**Sheets that contain oxygen: ionisation energy, electron affinity, layer spacing and band gap**

The table lists the ionisation energy, electron affinity, layer spacing and band gap of 6 sheets that contain oxygen. All values were calculated with r2SCAN+D3(BJ) in VASP 6.6.1.

\begin{tabular}{lrrrrr}
\hline
crystal & form & ionisation energy (eV) & electron affinity (eV) & layer spacing (Å) & band gap (eV) \\
\hline
AlClO & 2 layers & 8.22 & 1.3 & 7.77 & 6.883 \\
AlHO2 & 3 layers & 5.90 & 0.7 & 5.97 & 5.201 \\
LiHO & 4 layers & 5.16 & 0.6 & 4.13 & 4.589 \\
PtO2 & 2 layers & 7.27 & 5.5 & 4.14 & 1.811 \\
NbI2O & 3 layers & 5.48 & 4.4 & 7.44 & 1.111 \\
Tl2O & 3 layers & 4.92 & 3.9 & 6.44 & 1.039 \\
\hline
\end{tabular}

At the two ends of the range of band gap stood AlClO with 6.883 eV and Tl2O with 1.039 eV. A higher ionisation energy tended to go with a larger band gap in this table. Not every pair followed it. PtO2 had a higher ionisation energy than AlHO2 (7.27 eV against 5.90 eV), but a band gap of 1.811 eV, which was smaller than the 5.201 eV of AlHO2.